### Crystals that contain platinum: maximum atomic spin moments from calculation

We calculated the maximum atomic spin moments of 13 crystals that contain platinum using revTPSS as implemented in VASP 6.6.1. The table below collects the values. The atomic positions and cells came from an earlier relaxation with r2SCAN. Unlike the other columns, the mean atomic mass required no calculation beyond the formula.

```
crystal,structure,max. spin moment of an atom (μB),mean atomic mass (u)
MnCoPt6,P4/mmm,3.9,160.5
MnPtBi,P4_2/mmc,4.2,153.0
MnPtAs,P4_2/mmc,4.1,108.3
MnPtGe,P4_2/mmc,4.0,107.5
Fe2CoNi3Pt2,Pmmm,3.0,92.1
Fe3Ni3Pt2,P-4m2,2.9,91.7
CoPtBr6,R-3,2.4,91.7
Fe2NiPt,Pmmm,2.8,91.4
V2NiPt5Si8,Pm,1.2,85.0
Fe2NiCu4Pt,Amm2,2.9,77.5
CoNi6Pt,Pmm2,1.9,75.8
Fe6NiPt,P-6m2,2.7,73.6
CoPtF6,R-3,2.7,46.0
```

At one end of the range was MnPtBi, with a maximum atomic spin moment of 4.2 μB. At the other was V2NiPt5Si8, with 1.2 μB. Broadly, the crystals with the larger maximum atomic spin moments were also those with the higher mean atomic masses. One exception was Fe2NiCu4Pt compared with CoPtBr6. Its maximum atomic spin moment was larger, at 2.9 μB versus 2.4 μB, but its mean atomic mass, at 77.5 u, was lower than the 91.7 u of CoPtBr6. The comparison of CoPtF6 with V2NiPt5Si8 turned up a further case. The maximum atomic spin moment of CoPtF6 was larger (2.7 μB versus 1.2 μB), and yet the mean atomic mass of CoPtF6 was lower (46.0 u versus 85.0 u). Among the 4 crystals that contain manganese, the maximum atomic spin moment averaged 4.0 μB, against 2.5 μB among the rest. Not all of these crystals were necessarily makeable, and calculations like these could not tell. Some existed only on paper.